# Results for crystals of two elements: volume per atom and density

Using the unnamed code with PBE+D4, we computed volume per atom and density for 10 crystals of two elements. The values follow. Only the mean atomic mass is not a calculated quantity, as it is set by the formula.

| crystal | volume per atom (Å³) | density (g/cm³) | mean atomic mass (u) |
|---|---|---|---|
| VN (rock salt) | 8.5 | 6.4 | 32.5 |
| AlN (wurtzite) | 10.4 | 3.3 | 20.5 |
| AlNi (CsCl type) | 11.7 | 6.1 | 42.8 |
| NaF (rock salt) | 12.8 | 2.7 | 21.0 |
| SiO2 (P4_32_12) | 13.8 | 2.4 | 20.0 |
| MnPt (P4/mmm) | 14.7 | 14.1 | 125.0 |
| Li2Se (antifluorite) | 17.4 | 2.9 | 31.0 |
| PbF2 (fluorite) | 17.9 | 7.6 | 81.7 |
| NaCl (rock salt) | 22.4 | 2.2 | 29.2 |
| CaSe (rock salt) | 25.6 | 3.9 | 59.5 |

A higher density mostly goes with a higher mean atomic mass. One case against the tendency is VN versus CaSe: density 6.4 g/cm³ against 3.9 g/cm³, but mean atomic mass 32.5 u against 59.5 u, so the mean atomic mass of VN is lower. CaSe has the heavier atoms, yet it is less dense than VN. This is because each atom takes up more room (25.6 Å³ against 8.5 Å³). With 14.1 g/cm³, MnPt tops the table in density. At the bottom is NaCl, with 2.2 g/cm³.